Computed band gap, elastic constant C44 and volume per atom for crystals that contain selenium

The table lists the band gap, elastic constant C44 and volume per atom of 9 crystals that contain selenium, which we calculate with SOGGA in VASP.

| crystal | band gap (eV) | C44 (GPa) | volume per atom (Å³) |
|---|---|---|---|
| ZrSe (NiAs type) | 0.0 | 154 | 19.1 |
| NiSe (NiAs type) | 0.0 | 27 | 14.5 |
| GaAgSe2 (I-42d) | 0.3 | 21 | 24.0 |
| Mg2AlCuSe4 (I-42m) | 1.4 | 23 | 23.5 |
| MgZn2SeS2 (I-4m2) | 2.0 | 35 | 21.2 |
| Zn2BeSeS2 (I-4m2) | 2.4 | 48 | 18.2 |
| HfSe (NiAs type) | 0.0 | 157 | 18.4 |
| Mg2GaAgSe4 (I-42m) | 1.4 | 21 | 25.0 |
| NaGaSe2 (I-42d) | 1.7 | 16 | 25.6 |

Crystals with a higher elastic constant C44 tend to have a smaller volume per atom, although the trend is not strict. The tendency does not hold for ZrSe and NiSe. With an elastic constant C44 of 154 GPa, ZrSe exceeds NiSe (27 GPa) in this respect, but its volume per atom of 19.1 Å³ is larger than that of NiSe, which is 14.5 Å³. For the 3 crystals that contain gallium, we find a mean elastic constant C44 of 19 GPa. The remaining crystals average 74 GPa.

The results do not reveal which of these crystals can be produced. Several of them remain purely theoretical.